Calculated outward shift of the neighbours and maximum shift of a host atom of point defects in crystals that contain niobium

Here we compare 11 point defects in crystals that contain niobium. For each, the table gives the outward shift of the neighbours and maximum shift of a host atom. These were calculated with PBE, using VASP 6.6.1.

| crystal | crystal structure | defect | mean outward shift of neighbours (Å) | max. shift of a host atom (Å) |
|---|---|---|---|---|
| TiNbO4 | I-4m2 | Ti vacancy, cell of 29 atoms | 0.182 | 0.20 |
| YNbC2 | R-3m | C vacancy, cell of 27 atoms | 0.112 | 0.20 |
| Li2TaNbO6 | R3 | Li vacancy (site 2 of 2), cell of 39 atoms | 0.115 | 0.16 |
| NbWMoSi6 | I4mm | Si vacancy (next to 4 Mo, 5 Si and 1 W), cell of 35 atoms | -0.020 | 0.14 |
| NbMoN2 | P-6m2 | Nb vacancy, cell of 35 atoms | 0.101 | 0.11 |
| Ta2NbC3 | Immm | Nb vacancy, cell of 29 atoms | 0.036 | 0.10 |
| Ta3NbC4 | Pm-3m | Ta vacancy, cell of 31 atoms | 0.020 | 0.08 |
| TaNbP2 | Imm2 | Nb vacancy, cell of 35 atoms | -0.028 | 0.07 |
| Ta2Nb2AsP3 | Cm | Ta vacancy (next to 6 P), cell of 23 atoms | -0.011 | 0.06 |
| NbH2 | fluorite | Nb vacancy, cell of 23 atoms | -0.040 | 0.04 |
| TaNb2WC2 | P3m1 | C vacancy (next to 3 Nb and 3 Ta), cell of 23 atoms | 0.029 | 0.04 |

The maximum shift of a host atom and the outward shift of the neighbours tend to go together. A larger maximum shift of a host atom mostly comes with a larger outward shift of the neighbours. One exception is the Si vacancy in NbWMoSi6 against the C vacancy in TaNb2WC2. The Si vacancy in NbWMoSi6 has the larger maximum shift of a host atom (0.14 Å against 0.04 Å). Yet its outward shift of the neighbours is smaller: -0.020 Å against 0.029 Å. The mean maximum shift of a host atom is 0.09 Å for the 6 crystals that contain tantalum. It is 0.14 Å for the others.